The values in the following table are change in volume per atom and substitution energy for 14 point defects in crystals that contain aluminium, all computed with LDA in VASP 6.6.1.

\begin{tabular}{lrrrr}
\hline
crystal & crystal structure & defect & change in volume (\%) & substitution energy (eV) \\
\hline
Al4Ni2AgRu & P4/mmm & Cu-doped, cell of 32 atoms & -1.377 & -0.63 \\
AlCu3 & Fm-3m & Co-doped, cell of 32 atoms & -0.556 & -0.14 \\
Al4InSbAs4 & Imm2 & Si-doped, cell of 30 atoms & -0.244 & 1.55 \\
InAlN2 & P3m1 & Si-doped, cell of 36 atoms & -0.050 & 1.55 \\
AlInSbAs & P3m1 & Te-doped, cell of 36 atoms & 0.203 & -0.02 \\
AlGaPN & P3m1 & As-doped, −1\% biaxial strain in the (0001) plane, cell of 32 atoms & 0.411 & 0.69 \\
InAlSb2 & R3m & Cd-doped, cell of 28 atoms & 0.563 & 0.55 \\
TiTaAl6 & Cmmm & Cd-doped, +1.5\% biaxial strain in the (001) plane, cell of 32 atoms & 0.678 & 1.13 \\
AlGaIn4As6 & P3m1 & Sn-doped, cell of 36 atoms & 0.816 & 0.70 \\
Al3GaO6 & R3 & Si-doped, cell of 40 atoms & 1.073 & 1.58 \\
AlRu & CsCl type & Hg-doped, cell of 32 atoms & 1.727 & 3.26 \\
Al6Co & R-3m & Sn-doped, cell of 28 atoms & 2.227 & 0.94 \\
Al2PN & P3m1 & Si-doped, cell of 36 atoms & 3.507 & 3.77 \\
Ga3AlN4 & P3m1 & Si-doped, cell of 32 atoms & 5.322 & 7.85 \\
\hline
\end{tabular}

There is a tendency for substitution energy and change in volume per atom to go up together, with some exceptions. For Si-doped Al4InSbAs4 and Cd-doped InAlSb2 the order is different: Si-doped Al4InSbAs4 has the higher substitution energy (1.55 eV versus 0.55 eV), while its change in volume per atom (−0.244 %) is smaller than that of Cd-doped InAlSb2 (0.563 %). Si-doped InAlN2 likewise does not follow the pattern when set beside Sn-doped AlGaIn4As6. With 1.55 eV against 0.70 eV, its substitution energy is higher, while its change in volume per atom is smaller: −0.050 % for Si-doped InAlN2 and 0.816 % for Sn-doped AlGaIn4As6. All defects are taken as neutral. Their energies refer to atoms exchanged with the pure elements.